Gathered in the table are 13 point defects in crystals that contain carbon, together with their change in volume per atom and distance to the site's neighbours as calculated with SevenNet 0.13.0 using SevenNet-l3i5+D3(BJ).

```
crystal   crystal structure                      defect  change in volume (%)  mean distance to neighbours (Å)
AgBC4N4               P-43m  As-doped, cell of 40 atoms                 1.615                            1.657
Y2CS                   R-3m  Si-doped, cell of 28 atoms                 2.947                            2.710
Si7SnC8                  Cm                    7.14% Bi                 3.943                            2.186
SrCO3                  R-3c  Cd-doped, cell of 40 atoms                −2.719                            2.374
Si5SnC6                  Cm  Sb-doped, cell of 48 atoms                 0.016                            2.072
K2CaC2O6               R-3m                    12.5% Al                 3.046                            1.686
Mg2C3                  Pnnm                     16.7% O                 1.054                            1.983
SiC                    Cmmm   B-doped, cell of 28 atoms                 1.036                            1.478
H6C6Br3N             P2_1/m   S-doped, cell of 32 atoms                −2.087                            1.702
CuBC4N4               P-43m  Ga-doped, cell of 40 atoms                −0.162                            1.877
ZnCN2                 I-42d  Ga-doped, cell of 32 atoms                 0.175                            1.761
SiC2N4                Pn-3m  Ge-doped, cell of 56 atoms                −9.025                            1.657
Si2SnC3                Imm2   N-doped, cell of 30 atoms                −0.802                            1.864
```

The change in volume per atom spans the range from −9.025 % for Ge-doped SiC2N4 to 3.943 % for Si7SnC8 with 7.14% Bi. Within this table, the distance to the site's neighbours and the change in volume per atom show no clear relation to each other. For the 5 crystals that contain nitrogen, the mean change in volume per atom comes to −1.897 %, and for the remaining crystals to 1.065 %.